**Oxygen vacancies: defect formation energy and outward shift of the neighbours**

For 12 oxygen vacancies we calculated the defect formation energy and outward shift of the neighbours with PBEsol in Quantum ESPRESSO. The values are set out in the following table.

| crystal | crystal structure | defect | defect formation energy (eV) | mean outward shift of neighbours (Å) |
|---|---|---|---|---|
| Sr2PbO4 | Pbam | O vacancy (next to 1 Pb), cell of 27 atoms | 2.969 | −0.167 |
| TiIrO4 | Cmmm | O vacancy (next to 1 Ir and 2 Ti), cell of 23 atoms | 3.753 | −0.041 |
| TiRu3O8 | R-3 | O vacancy (next to 3 Ru), cell of 23 atoms | 3.854 | 0.058 |
| MgV2O6 | C2/m | O vacancy (2-fold site), cell of 26 atoms | 4.565 | 0.324 |
| HfTi3O8 | Cmmm | O vacancy (site 1 of 3), cell of 23 atoms | 4.812 | 0.377 |
| PbTiO3 | P4mm | O vacancy (next to 1 Ti), cell of 29 atoms | 4.964 | 0.409 |
| AlGaO3 | Cm | O vacancy (next to 1 Al and 3 Ga), cell of 29 atoms | 4.969 | −0.056 |
| Mg3ZnO4 | R-3m | O vacancy (next to 3 Mg and 3 Zn), cell of 31 atoms | 5.304 | −0.040 |
| ZrHf2TiO8 | Pm | O vacancy (next to 2 Hf and 1 Ti), cell of 23 atoms | 5.356 | 0.008 |
| NbGaO4 | Pmc2_1 | O vacancy (site 2 of 4), cell of 23 atoms | 5.734 | −0.099 |
| Zr3HfO8 | Amm2 | O vacancy (site 3 of 6), cell of 23 atoms | 6.102 | −0.056 |
| Mg2Ti3O8 | P6_3mc | O vacancy (next to 1 Mg and 3 Ti), cell of 25 atoms | 6.263 | −0.013 |

Comparing defect formation energy with outward shift of the neighbours across the table shows no obvious pattern. At the top of the range for defect formation energy is the O vacancy in Mg2Ti3O8, with 6.263 eV. At the bottom is the O vacancy in Sr2PbO4, with 2.969 eV. A similar defect formation energy does not guarantee a similar outward shift of the neighbours. The O vacancy in PbTiO3 (4.964 eV) and the O vacancy in AlGaO3 (4.969 eV) have outward shifts of the neighbours of 0.409 Å and −0.056 Å respectively.